This table gives density of states near the Fermi level and work function for 8 films that contain titanium. Calculations done in CP2K at the LDA level. Structures were relaxed beforehand with a different method, r2SCAN.

```
crystal          crystal structure    film  DOS within 0.2 eV of the Fermi level (states/eV per atom)  work function (eV)
ZrTi2CN2(110)                 I4mm   8.7 Å                                                       0.27               3.329
Ti2GaC(10-10)             P6_3/mmc  13.2 Å                                                       0.56               3.754
Ti3MoN2(100)                  Imm2   6.2 Å                                                       0.81               3.859
ZrTiC2(11-20)                 R-3m   8.0 Å                                                       0.44               3.998
TiSiGe(110)                   F222   4.2 Å                                                       0.57               4.002
Ti3Al2Mo(10-10)              P-3m1  11.6 Å                                                       0.76               4.028
TiFe(110)                CsCl type   4.1 Å                                                       1.39               4.373
YTi2S4I(101)                P4/mmm   4.1 Å                                                       0.91               4.805
```

The density of states near the Fermi level of TiFe(110) is the highest here, 1.39 states/eV per atom. That of ZrTi2CN2(110) is the lowest, 0.27 states/eV per atom. Trend: larger work function, higher density of states near the Fermi level. It holds for most rows, not all. One case that does not fit: TiSiGe(110) against Ti3MoN2(100). The work function of TiSiGe(110) is larger (4.002 eV against 3.859 eV). Its density of states near the Fermi level is lower (0.57 states/eV per atom against 0.81 states/eV per atom). Split the table. The 3 crystals that contain carbon have a mean density of states near the Fermi level of 0.42 states/eV per atom. The remaining ones have 0.89 states/eV per atom.